# Calculated density and band gap of crystals that contain aluminium

Calculations with LDA, carried out in CP2K, provide the density and band gap of the 11 crystals that contain aluminium listed below. With LDA, volumes generally come out slightly too small, which makes the densities slightly too high.

```json
[
  {"crystal": "Al2BiP (R3m)", "density (g/cm³)": 4.89, "band gap (eV)": 0.000},
  {"crystal": "AlGa3AsN3 (P3m1)", "density (g/cm³)": 5.48, "band gap (eV)": 0.000},
  {"crystal": "AlIn4Sb3P2 (R3m)", "density (g/cm³)": 5.23, "band gap (eV)": 0.000},
  {"crystal": "Al2InBAs4 (P3m1)", "density (g/cm³)": 4.67, "band gap (eV)": 0.000},
  {"crystal": "Al2GaAsN4 (Pm)", "density (g/cm³)": 4.72, "band gap (eV)": 0.266},
  {"crystal": "ScAlN2 (I4_1/amd)", "density (g/cm³)": 4.31, "band gap (eV)": 0.769},
  {"crystal": "AlGaAsP (Pm)", "density (g/cm³)": 4.00, "band gap (eV)": 1.238},
  {"crystal": "AlGa3P4 (Amm2)", "density (g/cm³)": 3.78, "band gap (eV)": 1.424},
  {"crystal": "Al5InAs2P4 (Cm)", "density (g/cm³)": 3.37, "band gap (eV)": 1.632},
  {"crystal": "Al3NO3 (R-3m)", "density (g/cm³)": 3.82, "band gap (eV)": 4.373},
  {"crystal": "AlNO4 (I-4)", "density (g/cm³)": 2.80, "band gap (eV)": 6.001}
]
```

At 5.48 g/cm³, the density of AlGa3AsN3 is the highest in this set. That of AlNO4, at 2.80 g/cm³, is the lowest. As a rule, though not without exceptions, the crystals with the higher density are those with the smaller band gap.

This does not hold for Al2GaAsN4 and Al2InBAs4. The density is 4.72 g/cm³ for Al2GaAsN4 and 4.67 g/cm³ for Al2InBAs4, whereas the band gap is 0.266 eV for Al2GaAsN4 and 0.000 eV for Al2InBAs4, so that the band gap of Al2GaAsN4 is larger. Despite closely similar values of density (3.78 g/cm³ for AlGa3P4, 3.82 g/cm³ for Al3NO3), the band gap is 1.424 eV for AlGa3P4 and 4.373 eV for Al3NO3.